Calculated minimum optical phonon frequency, bulk modulus and formation energy of crystals that contain indium

For 7 crystals that contain indium, the minimum optical phonon frequency, bulk modulus and formation energy given below were calculated with PBE, using VASP 6.6.1.

| crystal | structure | min. optical phonon at Γ (cm⁻¹) | bulk modulus (GPa) | formation energy (eV/atom) |
|---|---|---|---|---|
| InAlN2 | Pmn2_1 | 101.0 | 152.08 | -0.585 |
| GaInS2 | P4/mmm | 55.6 | 61.69 | -0.374 |
| Ga2In3As4P | Imm2 | 44.1 | 54.72 | -0.263 |
| In3SbAsP | Imm2 | 42.6 | 46.72 | -0.165 |
| AlIn3Sb2P2 | Amm2 | 35.0 | 49.12 | -0.163 |
| In3SbP2 | P3m1 | 30.1 | 48.68 | -0.144 |
| Ga2InBSb4 | P3m1 | 29.6 | 46.54 | 0.162 |

Without exception, the order of the crystals by formation energy is the opposite of their order by minimum optical phonon frequency. The formation energy ranges from -0.585 eV/atom for InAlN2 to 0.162 eV/atom for Ga2InBSb4. The minimum optical phonon frequency of In3SbP2 (30.1 cm⁻¹) is close to that of Ga2InBSb4 (29.6 cm⁻¹). Their formation energy, however, differs clearly, at -0.144 eV/atom and 0.162 eV/atom. For the 4 crystals that contain antimony, the formation energy averages -0.077 eV/atom. The remaining crystals average -0.407 eV/atom.